The longitudinal speed of sound and transverse speed of sound of 15 crystals that contain oxygen were calculated with PET-OMat-S, using UPET 0.3.1, and are collected in the table.

```
crystal,longitudinal speed of sound (km/s),transverse speed of sound (km/s)
SbO (Pm-3m),4.817,2.324
MgCdCu2O4 (Pm),4.940,1.969
MgAs2O6 (C2/m),5.110,2.961
SrZnO2 (P4/mmm),5.508,3.028
LaFeSO2 (P4/mmm),5.864,3.101
Mg2CdCoO4 (Pm),5.933,2.798
MgCo3O4 (Amm2),5.941,2.542
HfW2SnN4O4 (Cm),5.989,2.877
MgZnTe2O8 (P2),6.048,3.339
HfWO4 (P4/mmm),6.270,3.501
Li2ZrWO6 (R3),6.341,3.759
TaVAl2O8 (Cm),7.363,3.908
ScTiO3 (cubic perovskite),8.029,3.634
WMoO6 (Fm-3m),8.096,4.619
VGeO4 (I4_1md),8.528,4.772
```

The extremes of transverse speed of sound are VGeO4 with 4.772 km/s and MgCdCu2O4 with 1.969 km/s. Crystals with a higher longitudinal speed of sound mostly have a higher transverse speed of sound as well. Compare MgCo3O4 with MgAs2O6: the longitudinal speed of sound is 5.941 km/s and 5.110 km/s respectively, so MgCo3O4 has the higher longitudinal speed of sound, yet its transverse speed of sound is lower (2.542 km/s against 2.961 km/s). The mean transverse speed of sound is 2.722 km/s over the 5 crystals that contain magnesium and 3.552 km/s over the remainder.